This table holds calculated Poisson's ratio, formation energy, bulk modulus and shear modulus for 11 crystals that contain bromine. The method was PBEsol, and the program VASP 6.6.1. Calculations of this kind do not show whether all of these crystals can be made, and some of them exist only on paper.

| crystal | Poisson's ratio | formation energy (eV/atom) | bulk modulus (GPa) | shear modulus (GPa) |
|---|---|---|---|---|
| SrCaBrN (P2/m) | 0.24 | −1.47 | 54 | 33 |
| CsBr (P6_3/mmc) | 0.39 | −1.86 | 10 | 2 |
| Ca6As3BrCl2 (P31m) | 0.38 | −1.62 | 36 | 9 |
| K3AgBr4 (Pm-3m) | 0.31 | −1.41 | 21 | 9 |
| Co2BrN (P-4m2) | 0.40 | 0.13 | 99 | 21 |
| CsRbZn2Br6 (P-6m2) | 0.37 | −1.36 | 16 | 5 |
| Rb2IBrO6 (R3m) | 0.22 | −0.93 | 23 | 15 |
| Rb4Br3Cl (Pm-3m) | 0.29 | −1.88 | 14 | 7 |
| CsK3Br4 (Pm-3m) | 0.29 | −1.83 | 14 | 7 |
| Li2CuBr3 (P-3m1) | 0.33 | −1.17 | 37 | 15 |
| Cs3RbI2Br2 (I4mm) | 0.26 | −1.77 | 14 | 8 |

As a tendency, the crystals whose bulk modulus is higher also show a higher formation energy. One departure from this concerns SrCaBrN and Rb2IBrO6. Although the bulk modulus of SrCaBrN is higher, at 54 GPa against 23 GPa, its formation energy is lower, at −1.47 eV/atom against −0.93 eV/atom. Likewise, Ca6As3BrCl2 has the higher bulk modulus when compared with CsRbZn2Br6, with 36 GPa against 16 GPa. Its formation energy is nevertheless lower: −1.62 eV/atom for Ca6As3BrCl2 and −1.36 eV/atom for CsRbZn2Br6. Of all entries, Co2BrN has the highest formation energy (0.13 eV/atom) and Rb4Br3Cl the lowest (−1.88 eV/atom).